This table reports calculated density and lattice parameter a for 6 crystals of space group P-43m that contain carbon. The calculations were made with WC in SIESTA.

```
crystal  density (g/cm³)  a (Å)
Ta4GeC3           10.806   5.04
Nb4GeC3            6.169   5.06
Si4GeC3            3.576   4.68
SiC7               3.349   3.82
Si5C3              2.885   4.67
Si7C               2.487   5.18
```

No clear trend links the densities in the table to the lattice parameters a.